# Films that contain cadmium with their calculated band gap, mean nearest-neighbour distance and surface energy

For each of 8 films that contain cadmium, the table shows the band gap, mean nearest-neighbour distance and surface energy. These figures were computed with PBEsol, using Quantum ESPRESSO.

| crystal | crystal structure | film | band gap (eV) | mean nearest-neighbour distance (Å) | surface energy (J/m²) |
|---|---|---|---|---|---|
| CdO(001) | rock salt | 4.7 Å | 0.00 | 2.34 | 0.677 |
| LiCdO2(11-20) | R-3m | 9.6 Å | 0.00 | 2.06 | 0.936 |
| Cd2SnO4(010) | Pbam | 9.9 Å | 0.68 | 2.10 | 0.927 |
| CdPb3S4(11-20) | R-3m | 8.2 Å | 1.45 | 2.65 | 0.338 |
| ZnCdSe2(11-20) | R3m | 6.2 Å | 1.64 | 2.45 | 0.366 |
| Mg2CdO3(010) | Immm | 4.4 Å | 1.76 | 2.15 | 0.754 |
| CdZnS2(11-20) | R3m | 11.8 Å | 1.80 | 2.34 | 0.401 |
| ZnCdTe2(11-20) | P3m1 | 4.4 Å | 2.46 | 2.61 | 0.223 |

Where the mean nearest-neighbour distance is larger, the surface energy is mostly lower. Not every crystal fits. CdPb3S4(11-20) has the larger mean nearest-neighbour distance (2.65 Å, against 2.61 Å for ZnCdTe2(11-20)) but the higher surface energy (0.338 J/m², against 0.223 J/m²). The 4 crystals that contain oxygen have a mean surface energy of 0.824 J/m². For the others, the mean is 0.332 J/m².